Calculations with RPBE in GPAW yield the shear modulus, bulk modulus and density of the 6 crystals of three elements in the table.

| crystal | structure | shear modulus (GPa) | bulk modulus (GPa) | density (g/cm³) |
|---|---|---|---|---|
| HfPtSi | half-Heusler | 63 | 153.94 | 11.52 |
| Ge4Te3S | Pm-3m | 40 | 46.78 | 5.58 |
| GaAlSb2 | P-4m2 | 29 | 43.78 | 4.57 |
| GaAlAs2 | P-4m2 | 39 | 60.49 | 4.20 |
| Al2InAs3 | P3m1 | 34 | 56.49 | 4.18 |
| Al2SbAs | P-4m2 | 33 | 53.70 | 3.81 |

No crystal in the table exceeds the density of HfPtSi (11.52 g/cm³), and none falls below that of Al2SbAs (3.81 g/cm³). Crystals with a higher shear modulus tend to have a higher density as well. The tendency does not hold for Al2InAs3 and GaAlSb2: the shear modulus of Al2InAs3 is higher (34 GPa against 29 GPa), but its density, 4.18 g/cm³, is lower than that of GaAlSb2, 4.57 g/cm³.